### Crystals of two elements: Grüneisen parameter, heat capacity at 300 K, band gap and transverse speed of sound

This covers 6 crystals of two elements. For each one the table gives Grüneisen parameter, heat capacity at 300 K, band gap and transverse speed of sound, calculated with PBEsol in VASP.

| crystal | Grüneisen parameter at 300 K | isobaric heat capacity at 300 K (J/(K·mol of atoms)) | band gap (eV) | transverse speed of sound (km/s) |
|---|---|---|---|---|
| AlP (wurtzite) | 0.405 | 21 | 1.82 | 4.328 |
| CdS (zinc blende) | 0.433 | 23 | 1.01 | 1.917 |
| Ca2Si (antifluorite) | 1.208 | 24 | 0.47 | 3.555 |
| TaSb2 (C2/m) | 1.405 | 24 | 0.00 | 2.736 |
| WSi2 (I4/mmm) | 1.676 | 22 | 0.00 | 4.484 |
| HfNi2 (cubic Laves) | 2.463 | 25 | 0.00 | 2.705 |

If you sort by Grüneisen parameter, the band gap mostly drops as you go. A larger Grüneisen parameter tends to mean a smaller band gap.